**Calculated mean nearest-neighbour distance, effective electron mass and ionisation energy of single layers**

The table lists 10 single layers with their mean nearest-neighbour distance, effective electron mass and ionisation energy. All values were calculated with LAK in VASP 6.6.1.

| crystal | mean nearest-neighbour distance (Å) | electron mass (mₑ) | ionisation energy (eV) |
|---|---|---|---|
| SrBiO2F | 2.279 | 0.223 | 4.809 |
| BiSb5Te9 | 3.086 | 0.110 | 5.144 |
| W3MoSe8 | 2.546 | 0.374 | 5.363 |
| SrBiTe2F | 2.820 | 0.110 | 5.426 |
| SrBiSe2F | 2.669 | 0.141 | 5.473 |
| W3MoS8 | 2.417 | 0.346 | 5.950 |
| PtSe2 | 2.534 | 0.318 | 6.017 |
| SiP | 2.266 | 0.294 | 6.070 |
| HfSe2 | 2.693 | 0.403 | 6.086 |
| W3MoO8 | 2.042 | 0.417 | 6.763 |

As a rule, the effective electron mass is larger where the ionisation energy is higher. The rule does not always hold. W3MoSe8 and SiP are a counterexample. With 6.070 eV against 5.363 eV, SiP has the higher ionisation energy. But its effective electron mass is smaller: 0.294 mₑ, against 0.374 mₑ for W3MoSe8.

The same happens with SrBiTe2F and SrBiO2F. Here SrBiTe2F has the higher ionisation energy (5.426 eV, while SrBiO2F has 4.809 eV). Still, SrBiTe2F has the smaller effective electron mass: 0.110 mₑ against 0.223 mₑ. W3MoO8 has the highest ionisation energy in the table, 6.763 eV. SrBiO2F has the lowest, 4.809 eV.